**Bulk modulus, mean nearest-neighbour distance and Young's modulus results for crystals that contain selenium**

The table below lists the bulk modulus, mean nearest-neighbour distance and Young's modulus of 11 crystals that contain selenium, calculated with Stillinger-Weber in LAMMPS. No calculation was needed for the mean atomic mass, which followed from the formula.

| crystal | structure | bulk modulus (GPa) | mean nearest-neighbour distance (Å) | Young's modulus (GPa) | mean atomic mass (u) |
|---|---|---|---|---|---|
| ZnCd3SeS3 | Ima2 | 65 | 2.4564 | 96.16 | 72.2 |
| Zn5CdTe3Se3 | P31m | 68 | 2.5215 | 78.22 | 88.3 |
| Zn5Se2S3 | I-4m2 | 79 | 2.3813 | 74.87 | 58.1 |
| Zn3Te2Se | C222_1 | 69 | 2.5306 | 73.85 | 88.4 |
| Zn3Cd2Te4Se | Imm2 | 51 | 2.6461 | 57.27 | 101.0 |
| ZnHg2Se3 | I-4m2 | 56 | 2.5519 | 55.49 | 117.2 |
| CdHg4Se5 | Imm2 | 52 | 2.6287 | 55.40 | 131.0 |
| ZnHg3TeSe2S | Amm2 | 58 | 2.5549 | 53.77 | 123.1 |
| Cd5Hg2Te6Se | Imm2 | 44 | 2.7481 | 50.38 | 129.1 |
| Hg4Te2SeS | Pmm2 | 49 | 2.6356 | 43.24 | 146.1 |
| Hg8Te7Se | Pmm2 | 43 | 2.7560 | 39.88 | 161.1 |

A higher mean atomic mass mostly went together with a lower Young's modulus. The trend did not hold for ZnCd3SeS3 compared with Zn5Se2S3. Although ZnCd3SeS3 had the higher mean atomic mass (72.2 u versus 58.1 u), its Young's modulus (96.16 GPa) was higher than that of Zn5Se2S3 (74.87 GPa).

Calculations of this kind did not show whether all of these crystals could be synthesised, and some were known only as hypothetical structures.